Calculation record: density, shear modulus, volume per atom and transverse speed of sound of crystals that contain cobalt

Calculations with MACE-MPA-0 in MACE gave the density, shear modulus, volume per atom and transverse speed of sound of 13 crystals that contain cobalt, which the table reports.

| crystal | structure | density (g/cm³) | shear modulus (GPa) | volume per atom (Å³) | transverse speed of sound (km/s) |
|---|---|---|---|---|---|
| CoBiSO2 | P4mm | 6.9 | 26 | 15.991 | 1.945 |
| Co3Se4 | Fd-3m | 6.7 | 37 | 17.463 | 2.360 |
| Al3CoNiPt | C2/m | 8.5 | 51 | 12.842 | 2.457 |
| CoNi2PdGe4 | Pm | 8.3 | 53 | 14.257 | 2.522 |
| Fe2Co4SiSb | R-3m | 8.5 | 64 | 12.128 | 2.746 |
| Co2WMo | Cmmm | 12.7 | 102 | 13.018 | 2.843 |
| Al2FeCo4Mo | R-3m | 7.6 | 61 | 12.080 | 2.846 |
| Ti2AlCo | P4/mmm | 5.2 | 43 | 14.419 | 2.851 |
| CoNiPtRu | P4mm | 13.3 | 108 | 12.925 | 2.856 |
| Nb2Co7 | C2/m | 9.0 | 83 | 12.265 | 3.042 |
| Co2NiRh | R-3m | 9.6 | 107 | 12.117 | 3.339 |
| CoRh | WC type | 10.4 | 117 | 12.894 | 3.346 |
| Co3NiSi2 | Pm | 7.6 | 98 | 10.664 | 3.591 |

- The shear modulus and the density tend to rise together: where the shear modulus is higher, the density is mostly higher as well.
- Compared with Al3CoNiPt, Co3NiSi2 has a higher shear modulus (98 GPa against 51 GPa) but a density that is lower (7.6 g/cm³ against 8.5 g/cm³). This pair runs against the tendency.
- CoNiPtRu and Co2NiRh have nearly the same shear modulus (108 GPa and 107 GPa) but clearly different densities (13.3 g/cm³ and 9.6 g/cm³).